**Calculated longitudinal speed of sound, Poisson's ratio and mean nearest-neighbour distance of crystals of three elements**

The 8 crystals of three elements in the table below were calculated with PBE in GPAW 26.7.0, and for each we give the longitudinal speed of sound, Poisson's ratio and mean nearest-neighbour distance.

| crystal | structure | longitudinal speed of sound (km/s) | Poisson's ratio | mean nearest-neighbour distance (Å) |
|---|---|---|---|---|
| Al2InP3 | P3m1 | 6.335 | 0.27 | 2.408 |
| CaMoO3 | cubic perovskite | 7.403 | 0.35 | 2.139 |
| K4SeS | P4/mmm | 3.820 | 0.28 | 3.264 |
| K2MgI4 | I4/mmm | 2.444 | 0.32 | 3.086 |
| Al4AsP3 | P-4m2 | 7.224 | 0.26 | 2.403 |
| RuOsAs4 | P2/m | 5.709 | 0.21 | 2.465 |
| Al3NiCu2 | P-3m1 | 5.955 | 0.33 | 2.533 |
| Ga3AlAs4 | P-43m | 5.019 | 0.24 | 2.488 |

- On the whole, the longitudinal speed of sound falls as the mean nearest-neighbour distance rises.
- Compare K4SeS and K2MgI4. K4SeS has the larger mean nearest-neighbour distance, 3.264 Å against 3.086 Å, yet the longitudinal speed of sound of K4SeS, at 3.820 km/s, is higher than the 2.444 km/s of K2MgI4.
- At the top end of the mean nearest-neighbour distance values sits K4SeS with 3.264 Å. At the bottom end is CaMoO3 with 2.139 Å.